**Calculated Debye temperature and Young's modulus for crystals that contain zinc**

Using UPET with PET-OMAD-S, we computed the Debye temperature and Young's modulus of 11 crystals that contain zinc. The results are listed in the table. The mean atomic mass followed from the formula and was therefore not one of the calculated results.

```
crystal         structure  elastic Debye temperature (K)  mean atomic mass (u)  Young's modulus (GPa)
ZnCd4Se4S              Cm                          201.3                    86                  47.27
ZnHgSnSe2S2            C2                          197.3                    87                  43.97
Zn2SiSnSb4            I-4                          232.7                    96                  65.33
Zn3Cu5Au4            P321                          218.1                   108                  87.72
ZnHgSnSe4             I-4                          179.5                   100                  41.24
LuZnSn       half-Heusler                          158.2                   120                  43.20
MgZnCdS3           C222_1                          280.2                    50                  55.77
Zn3CuS4             P-43m                          295.8                    48                  64.38
Lu2ZnS4            spinel                          248.2                    78                  68.44
ZnCdBi4S8             I-4                          206.6                    91                  52.07
Zn3TeS2            Cmc2_1                          294.2                    65                  78.17
```

The highest Young's modulus in the table was found for Zn3Cu5Au4, at 87.72 GPa, while the lowest Young's modulus was that of ZnHgSnSe4, at 41.24 GPa. When the crystals were compared, those with a higher Debye temperature mostly also had a higher Young's modulus. Zn3CuS4 and Zn3Cu5Au4 went against this. With 295.8 K, Zn3CuS4 had a higher Debye temperature than Zn3Cu5Au4, which had 218.1 K. Even so, the Young's modulus of Zn3CuS4, 64.38 GPa, was lower than that of Zn3Cu5Au4, 87.72 GPa.